Computed longitudinal speed of sound, formation energy and Debye temperature for crystals that contain selenium

The table lists the longitudinal speed of sound, formation energy and Debye temperature of 15 crystals that contain selenium, calculated with PET-OMat-S in UPET 0.3.1.

\begin{tabular}{lrrrr}
\hline
crystal & structure & longitudinal speed of sound (km/s) & formation energy (eV/atom) & elastic Debye temperature (K) \\
\hline
Hg5TeSe2S2 & C222 & 2.88 & -0.147 & 151.3 \\
ZnCd3Te3Se & R3m & 3.27 & -0.489 & 172.8 \\
Cd4Te2SeS & R3m & 3.35 & -0.516 & 174.1 \\
Na3SrYSe4 & P-43m & 3.66 & -1.279 & 175.5 \\
In2CuAgSe4 & Aem2 & 3.53 & -0.400 & 189.6 \\
SiSe2 & I-42d & 3.09 & -0.422 & 201.4 \\
Pb5SeS4 & R-3m & 3.32 & -0.554 & 203.1 \\
Cd6Te3Se2S & C2/m & 3.50 & -0.363 & 207.1 \\
SrAlGaSe4 & P4/nbm & 3.32 & -1.158 & 210.6 \\
In2Cu2Se3S & C2 & 3.99 & -0.449 & 232.1 \\
Zn2In2Se3S & P4/mmm & 4.05 & -0.409 & 256.4 \\
Zn4Be2Te3Se3 & Cm & 4.22 & -0.537 & 271.4 \\
MgZn2Se2S & Cmc2\_1 & 4.64 & -0.929 & 281.8 \\
ScSe & rock salt & 4.93 & -1.583 & 298.0 \\
Ta2SeC & Imm2 & 5.40 & -0.311 & 422.9 \\
\hline
\end{tabular}

Ta2SeC has the highest Debye temperature in the table, at 422.9 K, and Hg5TeSe2S2 the lowest, at 151.3 K. Crystals with a higher longitudinal speed of sound tend to have a higher Debye temperature as well. The trend does not hold for Na3SrYSe4 relative to SrAlGaSe4. The longitudinal speed of sound is higher for Na3SrYSe4 (3.66 km/s) than for SrAlGaSe4 (3.32 km/s), while the Debye temperature is lower for Na3SrYSe4 (175.5 K) than for SrAlGaSe4 (210.6 K).

Whether every crystal listed here can actually be made is not settled by such calculations, and some are known only on paper.